Elastic constant C44, elastic constant C11, shear modulus and elastic constant C12 for a set of elemental crystals

The table lists the elastic constant C44, elastic constant C11, shear modulus and elastic constant C12 of 11 elemental crystals, calculated with vdW-DF-cx in VASP.

```json
[
  {"crystal": "Ni", "structure": "fcc", "C44 (GPa)": 141.94, "C11 (GPa)": 303.84, "shear modulus (GPa)": 102.02, "C12 (GPa)": 179},
  {"crystal": "Ta", "structure": "bcc", "C44 (GPa)": 81.36, "C11 (GPa)": 289.08, "shear modulus (GPa)": 71.76, "C12 (GPa)": 170},
  {"crystal": "Cu", "structure": "fcc", "C44 (GPa)": 87.93, "C11 (GPa)": 194.70, "shear modulus (GPa)": 56.19, "C12 (GPa)": 137},
  {"crystal": "Se", "structure": "P3_121", "C44 (GPa)": 40.28, "C11 (GPa)": 41.56, "shear modulus (GPa)": 20.48, "C12 (GPa)": 11},
  {"crystal": "Ge", "structure": "diamond", "C44 (GPa)": 52.55, "C11 (GPa)": 105.80, "shear modulus (GPa)": 42.83, "C12 (GPa)": 43},
  {"crystal": "Sn", "structure": "diamond", "C44 (GPa)": 26.68, "C11 (GPa)": 60.38, "shear modulus (GPa)": 20.88, "C12 (GPa)": 31},
  {"crystal": "Ir", "structure": "fcc", "C44 (GPa)": 280.27, "C11 (GPa)": 630.85, "shear modulus (GPa)": 238.09, "C12 (GPa)": 258},
  {"crystal": "Al", "structure": "fcc", "C44 (GPa)": 37.17, "C11 (GPa)": 119.06, "shear modulus (GPa)": 33.72, "C12 (GPa)": 61},
  {"crystal": "Co", "structure": "fcc", "C44 (GPa)": 159.91, "C11 (GPa)": 319.34, "shear modulus (GPa)": 112.02, "C12 (GPa)": 188},
  {"crystal": "Pt", "structure": "fcc", "C44 (GPa)": 75.49, "C11 (GPa)": 348.94, "shear modulus (GPa)": 63.67, "C12 (GPa)": 250},
  {"crystal": "Pd", "structure": "fcc", "C44 (GPa)": 74.94, "C11 (GPa)": 241.07, "shear modulus (GPa)": 51.78, "C12 (GPa)": 181}
]
```

Of the crystals in the table, Ir has the highest elastic constant C11 (630.85 GPa) and Se has the lowest elastic constant C11 (41.56 GPa). As a tendency, a higher elastic constant C12 goes with a higher elastic constant C11. A few crystals may depart from it. Compare Pd with Ni: the elastic constant C12 is higher for Pd (181 GPa) than for Ni (179 GPa), while the elastic constant C11 of Pd (241.07 GPa) is lower than that of Ni (303.84 GPa). This is an exception to the tendency.